Using GPAW with PBEsol, the density of states near the Fermi level and formation energy were calculated for 9 crystals that contain gold, and the results are collected below.

```json
[
  {"crystal": "LuAu", "structure": "CsCl type", "DOS within 0.2 eV of the Fermi level (states/eV per atom)": 0.47, "formation energy (eV/atom)": -0.88},
  {"crystal": "La2Al6AgAu", "structure": "P4mm", "DOS within 0.2 eV of the Fermi level (states/eV per atom)": 0.25, "formation energy (eV/atom)": -0.56},
  {"crystal": "CoAuSb4", "structure": "P2/m", "DOS within 0.2 eV of the Fermi level (states/eV per atom)": 0.42, "formation energy (eV/atom)": -0.16},
  {"crystal": "Sc2V2NiAu", "structure": "P4/mmm", "DOS within 0.2 eV of the Fermi level (states/eV per atom)": 1.04, "formation energy (eV/atom)": -0.16},
  {"crystal": "InAuPd", "structure": "half-Heusler", "DOS within 0.2 eV of the Fermi level (states/eV per atom)": 0.44, "formation energy (eV/atom)": -0.12},
  {"crystal": "Mn3Zn2Au", "structure": "Cmmm", "DOS within 0.2 eV of the Fermi level (states/eV per atom)": 0.86, "formation energy (eV/atom)": 0.11},
  {"crystal": "Au2BiCl", "structure": "R3m", "DOS within 0.2 eV of the Fermi level (states/eV per atom)": 0.31, "formation energy (eV/atom)": 0.12},
  {"crystal": "Mn3Zn2Au", "structure": "P-3m1", "DOS within 0.2 eV of the Fermi level (states/eV per atom)": 0.79, "formation energy (eV/atom)": 0.16},
  {"crystal": "TlAuAs2", "structure": "P4/mmm", "DOS within 0.2 eV of the Fermi level (states/eV per atom)": 0.40, "formation energy (eV/atom)": 0.18}
]
```

Comparing density of states near the Fermi level with formation energy across the table reveals no clear trend. The formation energy ranges from -0.88 eV/atom for LuAu to 0.18 eV/atom for TlAuAs2.